The following table gives calculated effective hole mass, effective electron mass and band gap for 6 crystals that contain caesium. The calculations used PBE+D3(BJ) as implemented in SIESTA. All structures had been relaxed with PBEsol prior to the calculations reported here.

```
crystal               hole mass (mₑ)  electron mass (mₑ)  band gap (eV)
Cs2RbInF6 (Fm-3m)               1.92                0.51            5.6
Cs3I2Br (Cmmm)                  0.90                0.29            4.0
CsRbPb2Cl6 (P4/mmm)             0.19                0.26            2.0
Cs4SnPb3Cl12 (Im-3m)            0.16                0.23            1.6
CsRbPb2Br6 (P4/mmm)             0.14                0.19            1.5
Cs4Sn3PbCl12 (Im-3m)            0.10                0.18            0.9
```

Of all entries, the largest effective hole mass belongs to Cs2RbInF6 (1.92 mₑ) and the smallest effective hole mass to Cs4Sn3PbCl12 (0.10 mₑ). Sorting the table by effective hole mass gives the same order as sorting it by band gap, with no exceptions. Of the entries, 3 contain chlorine. Their effective hole mass averages 0.15 mₑ, against 0.99 mₑ for the others.